### Crystals of space group C2/m that contain nitrogen and their minimum direct gaps

We have now calculated the minimum direct gaps for 7 crystals of space group C2/m that contain nitrogen, using LDA in VASP, and the results are collected in the table. Before these calculations, we relaxed all structures with PBEsol. The mean atomic mass is not a calculated result. It follows directly from the formula.

| crystal | mean atomic mass (u) | minimum direct gap (eV) |
|---|---|---|
| Sc4InN5 | 36 | 1.27 |
| YAl4N5 | 27 | 2.30 |
| Sc3Al2N5 | 26 | 1.39 |
| Si3Ge2SnN8 | 33 | 1.23 |
| YSc2In3N6 | 51 | 0.39 |
| Al5InN6 | 28 | 3.21 |
| Sc5InN6 | 35 | 0.36 |

As a rough rule here, the larger the minimum direct gap, the lower the mean atomic mass. A case that breaks the pattern is Al5InN6 next to Sc3Al2N5. Its minimum direct gap is larger, 3.21 eV compared with 1.39 eV, and still its mean atomic mass is higher, 28 u compared with 26 u.